The table lists the band gap, Poisson's ratio, formation energy and Young's modulus of 10 crystals that contain germanium. All values were calculated with PBE+D3(BJ) in the unnamed plane-wave code.

| crystal | structure | band gap (eV) | Poisson's ratio | formation energy (eV/atom) | Young's modulus (GPa) |
|---|---|---|---|---|---|
| GeSe2 | CdI2 type | 0.000 | 0.291 | -0.16 | 47 |
| GeSeS | P-3m1 | 0.000 | 0.275 | -0.25 | 53 |
| GeSnSe2S2 | P2_1/m | 0.369 | 0.250 | -0.32 | 55 |
| SiGe2SnSe4S4 | Pm | 0.000 | 0.258 | -0.33 | 56 |
| GeSn2Se3S3 | P31m | 0.536 | 0.253 | -0.36 | 53 |
| Ge3SnS8 | I-42m | 0.938 | 0.272 | -0.41 | 42 |
| GeSn3S8 | I-42m | 0.907 | 0.281 | -0.42 | 38 |
| PbGeO3 | Cmcm | 1.606 | 0.253 | -1.38 | 162 |
| LaYGeI2 | P2/m | 0.151 | 0.254 | -1.45 | 38 |
| GeSnF8 | C2/m | 3.433 | 0.159 | -2.33 | 77 |

Crystals with a higher formation energy mostly have a smaller band gap. Compare Ge3SnS8 with LaYGeI2. The formation energy is higher for Ge3SnS8 (-0.41 eV/atom against -1.45 eV/atom). The band gap is larger for Ge3SnS8 (0.938 eV against 0.151 eV). This runs against the tendency. The 5 crystals that contain selenium have a mean band gap of 0.181 eV. The remaining crystals have a mean of 1.407 eV.